Films that contain lead: electron affinity, band gap and ionisation energy

The values of electron affinity, band gap and ionisation energy shown here for 12 films that contain lead were obtained from calculations with HSE06, run in VASP 6.6.1. The crystal structures used here had been relaxed beforehand with PBEsol.

```
crystal            crystal structure                    film  electron affinity (eV)  band gap (eV)  ionisation energy (eV)
Pb4TeSe2S(110)                  P4mm                   6.1 Å                   3.014           1.62                     4.6
PbSnS2(100)                     C2/m                  20.6 Å                   3.570           0.90                     4.5
Pb3SeS2(11-20)                 P-3m1                   4.2 Å                   2.905           2.33                     5.2
PbSe(001)                  rock salt                   9.3 Å                   3.509           1.17                     4.7
Pb2SeS(11-20)                   R-3m                  10.6 Å                   4.204           0.47                     4.7
SrPbF4(001)                        –  8 Å, Sr at the surface                   1.403           5.90                     7.3
EuPb2S3(001)                       –  9 Å, Pb at the surface                   2.958           0.89                     3.8
Pb3TeSe2(010)                 P2_1/m                   8.8 Å                   3.627           1.45                     5.1
Pb3TeSeS(100)                   I4mm                   8.7 Å                   3.727           1.23                     5.0
SnPbF4(001)                        –  8 Å, Sn at the surface                   2.140           4.95                     7.1
PbCl2(110)                  fluorite                   7.3 Å                   3.036           4.11                     7.1
SnPb4TeSe4(11-20)                R3m                   4.3 Å                   3.142           1.85                     5.0
```

The electron affinity ranges from 1.403 eV for SrPbF4(001) to 4.204 eV for Pb2SeS(11-20). On the whole, electron affinity and band gap move in opposite directions here: where the electron affinity is larger, the band gap is mostly smaller. A departure from this pattern is seen for Pb3TeSe2(010) and EuPb2S3(001). Their electron affinities are 3.627 eV and 2.958 eV, so Pb3TeSe2(010) has the larger electron affinity, but the band gaps are 1.45 eV and 0.89 eV, so the band gap of Pb3TeSe2(010) is larger. Among the 7 crystals that contain selenium, the electron affinity averages 3.447 eV. For the remaining crystals, the average is 2.621 eV. With electron affinities of 3.014 eV and 3.036 eV, Pb4TeSe2S(110) and PbCl2(110) are almost alike in this respect, but the band gap is 1.62 eV for Pb4TeSe2S(110) and 4.11 eV for PbCl2(110).